# Calculated distance to the site's neighbours and change in volume per atom of point defects in crystals that contain scandium

Using UPET 0.3.1 with PET-OMat-S, the distance to the site's neighbours and change in volume per atom were calculated for 9 point defects in crystals that contain scandium, and the table below gives the values.

```
crystal    crystal structure                                             defect  mean distance to neighbours (Å)  change in volume (%)
ScIn3O6                   R3                         Ti-doped, cell of 40 atoms                             2.04                -0.792
ScAl2InO6                 R3                         Zn-doped, cell of 40 atoms                             2.12                 2.710
ScAl3N4                 P3m1                         Pb-doped, cell of 32 atoms                             2.19                 3.448
Sc5GaN6                P-3m1                                            16.7% C                             2.25                 1.883
Sc2BC2                I4/mmm                         Zr-doped, cell of 25 atoms                             2.33                 0.001
Sc3Te3N                P-62m                          S-doped, cell of 28 atoms                             2.40                 1.816
Sc2AlN3                 Immm  16.7% Si, −1.5% biaxial strain in the (001) plane                             2.52                13.690
Sc2O3                   C2/m                         Cl-doped, cell of 30 atoms                             2.52                 2.569
BaSc4Si3              P4/mmm                                             25% Mn                             2.95                -5.677
```

The change in volume per atom spans from -5.677 % for BaSc4Si3 with 25% Mn up to 13.690 % for Sc2AlN3 with 16.7% Si. Within this set, the distance to the site's neighbours and the change in volume per atom do not follow each other in any clear way. Averaged over the 3 crystals that contain aluminium, the change in volume per atom is 6.616 %. For the remaining crystals the mean is -0.033 %.